This table gathers the surface energy, minimum direct gap, electron affinity and mean nearest-neighbour distance of 9 films that contain silver, all computed at the PBEsol level with the unnamed plane-wave code.

```
crystal	crystal structure	film	surface energy (J/m²)	minimum direct gap (eV)	electron affinity (eV)	mean nearest-neighbour distance (Å)
Ag2O(111)	Pn-3m	13.6 Å	0.60	0.29	4.65	2.040
CsAg3S2(100)	C2/m	7.3 Å	0.49	0.97	3.18	2.583
ZrInAgTe3(010)	P2_1/m	8.2 Å	0.44	0.76	4.31	2.799
MgAg2GeTe4(100)	I-42m	12.7 Å	0.42	0.43	5.04	2.640
Ag2HgGeSe4(100)	I-42m	14.7 Å	0.40	0.64	5.29	2.453
Ag2HgSiTe4(100)	I-42m	12.6 Å	0.39	0.98	4.53	2.595
Na2Ag3Cl5(010)	C2/m	5.9 Å	0.34	2.01	3.40	2.568
LiAgCl2(10-10)	R-3m	8.6 Å	0.27	1.86	3.96	2.416
AgBr(11-20)	wurtzite	8.7 Å	0.09	1.63	4.43	2.587
```

The minimum direct gap ranges from 0.29 eV for Ag2O(111) to 2.01 eV for Na2Ag3Cl5(010). The table points to an inverse tendency: the minimum direct gap mostly declines as the surface energy grows. The tendency does not hold everywhere. For CsAg3S2(100), the surface energy is 0.49 J/m², above the 0.42 J/m² of MgAg2GeTe4(100), but the minimum direct gap of CsAg3S2(100), 0.97 eV, is larger than that of MgAg2GeTe4(100), 0.43 eV. Also at odds with the trend are Na2Ag3Cl5(010) and AgBr(11-20). The surface energy of Na2Ag3Cl5(010), 0.34 J/m², is higher than that of AgBr(11-20), 0.09 J/m², whereas the minimum direct gap of Na2Ag3Cl5(010), 2.01 eV, is larger than the 1.63 eV found for AgBr(11-20).